Crystals that contain silver, elastic constant C33 and elastic constant C13

Below are 18 crystals that contain silver with their elastic constant C33 and elastic constant C13. All values were calculated in the unnamed plane-wave code at the PBEsol level.

```
crystal             C33 (GPa)  C13 (GPa)
KMnAgCl6 (P312)         13.40         10
Li2AgHF2 (P-3m1)       130.56         34
CdAg2GeTe4 (I-42m)      56.98         41
LiIn2AgS4 (I-4)         63.00         43
LiTa2AgSe6 (R3)         93.52         46
InCd2AgSe4 (I-42m)      63.85         47
ThLaAg4 (P6/mmm)        73.77         52
ZnAg2SiSe4 (I-4)        71.14         53
AlGaAg2S4 (P3m1)       194.89         58
AgGaS2 (I-42d)          85.58         63
TaAgS3 (R3c)           107.50         65
CdCuAgSiS4 (I-4)        91.16         66
NiAgSn2 (P-3m1)        147.49         72
Al5AgWMo (P4/mmm)      287.82         78
AlCuAg2 (P3m1)         209.35         86
GaAg2Au (P-6m2)        180.50         93
TiAlCuAg (P4mm)        152.43        118
NbAlAgRu (I-4m2)       219.04        150
```

Most crystals with a higher elastic constant C33 have a higher elastic constant C13 too, but the trend is not strict. Compare Li2AgHF2 with ZnAg2SiSe4: Li2AgHF2 has the higher elastic constant C33 (130.56 GPa against 71.14 GPa) but the lower elastic constant C13 (34 GPa against 53 GPa).

The same happens with AlGaAg2S4 against CdCuAgSiS4. AlGaAg2S4 shows the higher elastic constant C33, 194.89 GPa to 91.16 GPa, while its elastic constant C13 of 58 GPa is lower than the 66 GPa of CdCuAgSiS4. Mean elastic constant C33: 212.71 GPa for the 5 crystals that contain aluminium, 90.65 GPa for the rest. Al5AgWMo has the highest elastic constant C33, at 287.82 GPa. KMnAgCl6 has the lowest, at 13.40 GPa.